# On the change in volume per atom, distance to the site's neighbours and density of states near the Fermi level of point defects in crystals that contain arsenic

The following table gathers calculated change in volume per atom, distance to the site's neighbours and density of states near the Fermi level for 8 point defects in crystals that contain arsenic. The calculations were performed in Quantum ESPRESSO 7.5 at the PBE level.

```
crystal	crystal structure	defect	change in volume (%)	mean distance to neighbours (Å)	DOS within 0.4 eV of the Fermi level (states/eV per atom)
ZrAs	P6_3/mmc	25% P	-2.73	2.60	0.327
MoAs	I4_1md	25% P, +0.5% biaxial strain in the (001) plane	-2.05	2.51	0.662
ZrAs2	Pnma	6.25% Ge	-0.21	2.87	0.226
Ga4Sb3As	R3m	25% Si	0.85	2.64	0.249
BaRh2As2	I4/mmm	25% Pt	1.01	2.53	0.779
GaMo6As	Pm-3	In-doped, cell of 32 atoms	1.22	2.83	0.524
In2SbAs	P4mm	Te-doped, cell of 32 atoms	2.70	2.66	0.463
CaFe2As2	I4/mmm	25% Ru	3.22	2.40	0.613
```

The distance to the site's neighbours and the density of states near the Fermi level broadly move in opposite directions: where the one is larger, the other is usually lower. Compare BaRh2As2 with 25% Pt with CaFe2As2 with 25% Ru: the distance to the site's neighbours is larger for BaRh2As2 with 25% Pt (2.53 Å, against 2.40 Å), whereas the density of states near the Fermi level is higher (0.779 states/eV per atom, against 0.613 states/eV per atom). The density of states near the Fermi level is highest for BaRh2As2 with 25% Pt, with 0.779 states/eV per atom, and lowest for ZrAs2 with 6.25% Ge, with 0.226 states/eV per atom.